We calculated the minimum direct gap and density of 14 crystals of space group P3m1 with LDA, using VASP, and the results are collected in the table. The column for mean atomic mass is determined by the formula alone, not by the calculations.

```json
[
  {"crystal": "Ga7InN8", "minimum direct gap (eV)": 1.0, "mean atomic mass (u)": 45, "density (g/cm³)": 6.42},
  {"crystal": "ZnHgS2", "minimum direct gap (eV)": 0.4, "mean atomic mass (u)": 83, "density (g/cm³)": 6.35},
  {"crystal": "CdI2", "minimum direct gap (eV)": 2.3, "mean atomic mass (u)": 122, "density (g/cm³)": 6.06},
  {"crystal": "Ga2TeSe", "minimum direct gap (eV)": 0.3, "mean atomic mass (u)": 87, "density (g/cm³)": 5.53},
  {"crystal": "SiSnC2", "minimum direct gap (eV)": 2.1, "mean atomic mass (u)": 43, "density (g/cm³)": 5.51},
  {"crystal": "In2SeS", "minimum direct gap (eV)": 0.4, "mean atomic mass (u)": 85, "density (g/cm³)": 5.36},
  {"crystal": "MgZn5Se6", "minimum direct gap (eV)": 1.4, "mean atomic mass (u)": 69, "density (g/cm³)": 5.12},
  {"crystal": "CaZrO3", "minimum direct gap (eV)": 3.6, "mean atomic mass (u)": 36, "density (g/cm³)": 4.94},
  {"crystal": "YAlO3", "minimum direct gap (eV)": 3.3, "mean atomic mass (u)": 33, "density (g/cm³)": 4.77},
  {"crystal": "Al4GaInN6", "minimum direct gap (eV)": 1.5, "mean atomic mass (u)": 31, "density (g/cm³)": 4.66},
  {"crystal": "Al2Ga2Se3S", "minimum direct gap (eV)": 1.5, "mean atomic mass (u)": 58, "density (g/cm³)": 4.18},
  {"crystal": "ScAlN2", "minimum direct gap (eV)": 3.2, "mean atomic mass (u)": 25, "density (g/cm³)": 3.46},
  {"crystal": "Al3AsP2", "minimum direct gap (eV)": 2.4, "mean atomic mass (u)": 36, "density (g/cm³)": 2.88},
  {"crystal": "Mg3SeS2", "minimum direct gap (eV)": 2.6, "mean atomic mass (u)": 36, "density (g/cm³)": 2.59}
]
```

If we compare the density with the mean atomic mass, we find that the two rise together for the most part. Ga7InN8 does not fit this tendency: its density is higher than that of In2SeS (6.42 g/cm³ against 5.36 g/cm³), yet its mean atomic mass is lower (45 u against 85 u). The density of In2SeS is below that of Ga7InN8 even though its atoms are heavier on average. This is explained entirely by the volume per atom, which is 26.4 Å³ for In2SeS and 11.6 Å³ for Ga7InN8, since density is mean atomic mass over that volume.